Table of distance to the site's neighbours, substitution energy and change in volume per atom for a set of point defects in crystals that contain sulfur

This table brings together the distance to the site's neighbours, substitution energy and change in volume per atom of 9 point defects in crystals that contain sulfur. The numbers come from calculations with r2SCAN in VASP.

```
crystal,crystal structure,defect,mean distance to neighbours (Å),substitution energy (eV),change in volume (%)
BeAg2SnS4,I-4,"V-doped, cell of 32 atoms",2.2389,-1.191,-2.0
Sn4Se3S5,R3m,"Al-doped, cell of 24 atoms",2.5303,-0.604,-2.3
MgZn2CdS4,P3m1,"Al-doped, cell of 32 atoms",2.2824,0.418,-0.5
CdS2,Pa-3,"Sb-doped, cell of 24 atoms",2.4096,1.518,3.0
ZnS,wurtzite,"N-doped, cell of 36 atoms",1.9623,3.446,-2.8
In4CdSb4S,R3m,"Ge-doped, cell of 30 atoms",2.6166,1.101,-1.5
CoCu2SnS4,I-42m,"Pb-doped, cell of 32 atoms",2.7362,1.684,4.7
Zn6SeS5,P3m1,"As-doped, cell of 48 atoms",2.4038,2.636,0.5
Zn6TeSe3S2,P3m1,"Sb-doped, cell of 36 atoms",2.5532,2.631,1.2
```

N-doped ZnS stands out with the highest substitution energy in the table (3.446 eV), and V-doped BeAg2SnS4 has the lowest substitution energy (−1.191 eV). Sorting by change in volume per atom leaves the substitution energy without a clear pattern. All defects here are neutral. Their energies are for atoms exchanged with the pure elements.